Crystals with the rock-salt structure: density of states near the Fermi level, formation energy, mean nearest-neighbour distance and Fermi velocity

We ran PBEsol calculations in ABINIT 10.8.3 for 8 crystals with the rock-salt structure. The table shows the resulting density of states near the Fermi level, formation energy, mean nearest-neighbour distance and Fermi velocity.

| crystal | DOS within 0.2 eV of the Fermi level (states/eV per atom) | formation energy (eV/atom) | mean nearest-neighbour distance (Å) | mean Fermi velocity (×10⁵ m/s) |
|---|---|---|---|---|
| SnSb | 0.44 | -0.037 | 3.045 | 13.59 |
| NaSi | 0.72 | 0.945 | 2.893 | 6.65 |
| SnAs | 0.31 | -0.103 | 2.858 | 15.09 |
| InSi | 0.48 | 0.379 | 2.776 | 12.48 |
| LuS | 0.41 | -1.973 | 2.668 | 9.61 |
| ZnSe | 0.28 | -0.412 | 2.634 | 5.12 |
| NiCl | 0.77 | -0.010 | 2.428 | 3.23 |
| CoSi | 0.72 | 0.037 | 2.306 | 4.42 |

- Crystals with a higher Fermi velocity mostly have a larger mean nearest-neighbour distance as well.
- InSi breaks the pattern when set beside NaSi. Its Fermi velocity is higher (12.48 ×10⁵ m/s against 6.65 ×10⁵ m/s). Its mean nearest-neighbour distance, however, is smaller (2.776 Å against 2.893 Å).
- The largest mean nearest-neighbour distance in the table belongs to SnSb, at 3.045 Å. The smallest belongs to CoSi, at 2.306 Å.